### Volume per atom and minimum direct gap of crystals that contain gallium

The table below gives the volume per atom and minimum direct gap for 6 crystals that contain gallium. All numbers come from PBEsol+D3(BJ) calculations run in the unnamed plane-wave code.

\begin{tabular}{lrr}
\hline
crystal & volume per atom (Å³) & minimum direct gap (eV) \\
\hline
ScGaO3 (R32) & 10.47 & 4.040 \\
ScZnGaO4 (R3m) & 11.05 & 2.443 \\
ZnAlGaO4 (R3m) & 10.17 & 1.986 \\
GaN (zinc blende) & 11.19 & 1.808 \\
InGaZnO4 (R3m) & 11.49 & 1.233 \\
GaB3P2N2 (Pmm2) & 12.37 & 0.886 \\
\hline
\end{tabular}

ScGaO3 has a minimum direct gap of 4.040 eV. This is the largest minimum direct gap in the table. GaB3P2N2 has the smallest minimum direct gap, at 0.886 eV. In most cases, a larger volume per atom goes with a smaller minimum direct gap. The trend does not hold for ScGaO3 and ZnAlGaO4. ScGaO3 has a volume per atom of 10.47 Å³, while ZnAlGaO4 has 10.17 Å³. However, ScGaO3 has a minimum direct gap of 4.040 eV, which is larger than the 1.986 eV of ZnAlGaO4.